I used VASP with optB86b-vdW to calculate the effective hole mass and minimum direct gap of 8 crystals of four elements. The table collects the results. Before the calculations, the crystal structures had been relaxed with rVV10. The column with the mean atomic mass is taken from the formula, not from the calculations.

<table>
<tr><th>crystal</th><th>structure</th><th>hole mass (mₑ)</th><th>minimum direct gap (eV)</th><th>mean atomic mass (u)</th></tr>
<tr><td>LiCoH4O4</td><td>P-1</td><td>5.71</td><td>1.14</td><td>13.39</td></tr>
<tr><td>ScGeSb3S7</td><td>P3m1</td><td>0.99</td><td>0.70</td><td>58.94</td></tr>
<tr><td>InGeSb3S7</td><td>P3m1</td><td>0.81</td><td>0.57</td><td>64.76</td></tr>
<tr><td>GeSnSeS</td><td>Pm</td><td>0.67</td><td>0.87</td><td>75.59</td></tr>
<tr><td>GaB3P2N2</td><td>Pmm2</td><td>0.42</td><td>1.45</td><td>24.01</td></tr>
<tr><td>GeBiSb3S7</td><td>P3m1</td><td>0.41</td><td>0.45</td><td>72.61</td></tr>
<tr><td>Ge3SnTeSe3</td><td>Pm</td><td>0.38</td><td>0.70</td><td>87.64</td></tr>
<tr><td>ScGe2SbTe5</td><td>P3m1</td><td>0.17</td><td>0.46</td><td>105.55</td></tr>
</table>

The effective hole mass ranges from 0.17 mₑ for ScGe2SbTe5 to 5.71 mₑ for LiCoH4O4. The mean atomic mass and the effective hole mass tend to move in opposite directions, with some exceptions. The tendency does not hold for InGeSb3S7 and GaB3P2N2. The mean atomic mass of InGeSb3S7 is higher (64.76 u against 24.01 u), but its effective hole mass (0.81 mₑ) is larger than that of GaB3P2N2 (0.42 mₑ).